Calculated mean nearest-neighbour distance and band gap for crystals that contain sulfur

Below are the mean nearest-neighbour distance and band gap of 10 crystals that contain sulfur. Each value comes from an AM05 calculation carried out in VASP 6.6.1. With AM05, band gaps generally come out smaller than measured, so these values should be read with that in mind.

```
crystal            mean nearest-neighbour distance (Å)  band gap (eV)
MgS (wurtzite)                                    2.45          3.431
AgHgSI (Pmma)                                     2.56          1.189
HfS2 (Pca2_1)                                     2.50          1.017
Na2LiCuS2 (P-6m2)                                 2.52          0.618
Pb2SeS (R-3m)                                     2.99          0.287
Sn2SeS (R-3m)                                     2.91          0.000
Sn3Te2S (I4/mmm)                                  2.96          0.000
WS3 (ReO3 type)                                   2.32          0.000
NiS (NiAs type)                                   2.34          0.000
In2NiS4 (spinel)                                  2.33          0.000
```

The mean nearest-neighbour distance does not follow the band gap in any clear way here.